For each of the 7 boron interstitials in crystals that contain platinum below, the defect formation energy and maximum shift of a host atom were calculated with PBE, using VASP.

```
crystal   crystal structure                                                                     defect  defect formation energy (eV)  max. shift of a host atom (Å)
Pt                      fcc                                           B interstitial, cell of 28 atoms                          -0.1                          0.092
FePt                 P4/mmm  B interstitial, +1.6% biaxial strain in the (001) plane, cell of 33 atoms                           0.6                          0.140
MgIn3Pt2                R3m                                           B interstitial, cell of 25 atoms                           2.3                          0.639
CaPt2           cubic Laves                                           B interstitial, cell of 25 atoms                           1.7                          0.493
PdPtSi2              Pmc2_1                                           B interstitial, cell of 33 atoms                           2.6                          1.000
LiPdPt6              P4/mmm                                           B interstitial, cell of 33 atoms                          -0.5                          0.135
PtSb              NiAs type                                           B interstitial, cell of 33 atoms                           2.4                          1.146
```

Where the defect formation energy is higher, the maximum shift of a host atom is usually larger too, although the relation is not strict. The B interstitial in Pt and the B interstitial in LiPdPt6 run against this trend. The defect formation energy of the B interstitial in Pt is higher (-0.1 eV versus -0.5 eV), while its maximum shift of a host atom is smaller (0.092 Å versus 0.135 Å). Of the crystals listed, the B interstitial in PdPtSi2 has the highest defect formation energy (2.6 eV) and the B interstitial in LiPdPt6 the lowest (-0.5 eV).

All defects are taken as neutral. Their energies refer to exchange of atoms with the pure elements.